## Ionisation energy, band gap and electron affinity of films with (110) faces from calculation

Here we gather the calculated ionisation energy, band gap and electron affinity of 6 films with (110) faces. Every value was obtained with PW91 using PySCF. Before these calculations, the crystal structures had been relaxed with a different method, namely PBE.

| crystal | crystal structure | film | ionisation energy (eV) | band gap (eV) | electron affinity (eV) |
|---|---|---|---|---|---|
| SnSe2(110) | I-42d | 17.8 Å | 6.158 | 1.101 | 5.056 |
| AlSb(110) | zinc blende | 11.0 Å | 4.842 | 0.582 | 4.260 |
| InCuSe2(110) | I-42d | 4.2 Å | 5.316 | 1.245 | 4.071 |
| CdTe(110) | zinc blende | 14.0 Å | 5.287 | 1.224 | 4.063 |
| SnPbTe2(110) | P4/mmm | 16.2 Å | 4.296 | 0.373 | 3.923 |
| Rb2BrCl(110) | P4/mmm | 11.6 Å | 5.436 | 3.794 | 1.641 |

A general trend links the two properties, in that a higher ionisation energy usually comes with a larger band gap. Compare SnSe2(110) with InCuSe2(110): SnSe2(110) has the higher ionisation energy, 6.158 eV against 5.316 eV, while its band gap of 1.101 eV is smaller than the 1.245 eV of InCuSe2(110). Of all the crystals in the table, SnSe2(110) has the highest ionisation energy, at 6.158 eV, whereas SnPbTe2(110) has the lowest ionisation energy, at 4.296 eV.